Listed below are the elastic constant C11 and density of 17 crystals with the Heusler structure, as calculated using PBE and the CP2K code.

| crystal | C11 (GPa) | density (g/cm³) |
|---|---|---|
| AlOs2Mo | 399.45 | 14.466 |
| AgAuPd2 | 139.06 | 12.878 |
| TiTaRu2 | 317.91 | 11.668 |
| TaAlRu2 | 437.15 | 11.580 |
| Zn2CuAu | 115.13 | 11.011 |
| AlNi2W | 230.81 | 10.569 |
| FeRu2Sn | 280.44 | 10.160 |
| MnRh2Sn | 169.68 | 9.872 |
| AlRu2Mo | 322.29 | 9.452 |
| NbAlRu2 | 406.39 | 9.051 |
| MnAg2Sn | 66.02 | 8.427 |
| LuYCu2 | 122.24 | 7.937 |
| Al2RhRu | 362.30 | 7.917 |
| FeCo2Si | 278.73 | 7.501 |
| NbAlFe2 | 379.45 | 7.403 |
| Al2CuRh | 176.27 | 6.734 |
| LiAlAg2 | 95.26 | 6.484 |

The density ranges from 6.484 g/cm³ for LiAlAg2 to 14.466 g/cm³ for AlOs2Mo. No clear relation between the density and the elastic constant C11 is apparent in these data. A similar density does not imply a similar elastic constant C11, as LuYCu2 (7.937 g/cm³, 122.24 GPa) and Al2RhRu (7.917 g/cm³, 362.30 GPa) show.